## Young's modulus and volume per atom of crystals of space group P-3m1

9 crystals of space group P-3m1, Young's modulus and volume per atom. All values calculated with r2SCAN in VASP 6.6.1.

```
crystal   Young's modulus (GPa)  volume per atom (Å³)
SrCd2Bi2                     41                 32.74
SrCd2Sb2                     54                 30.90
SrCd2As2                     80                 25.96
Sn3SeS2                      80                 25.40
SrCd2P2                      93                 24.02
SrMg2P2                     108                 23.17
Nb4W5                       246                 16.73
Ta2NbP3                     236                 16.13
Al2InNi3                    166                 12.97
```

Of the crystals listed, Nb4W5 has the highest Young's modulus and SrCd2Bi2 the lowest. The table shows a tendency toward a smaller volume per atom in crystals with a higher Young's modulus. Nb4W5 and Al2InNi3 depart from this. The Young's modulus of Nb4W5 is higher (246 GPa against 166 GPa), but its volume per atom is larger (16.73 Å³ against 12.97 Å³).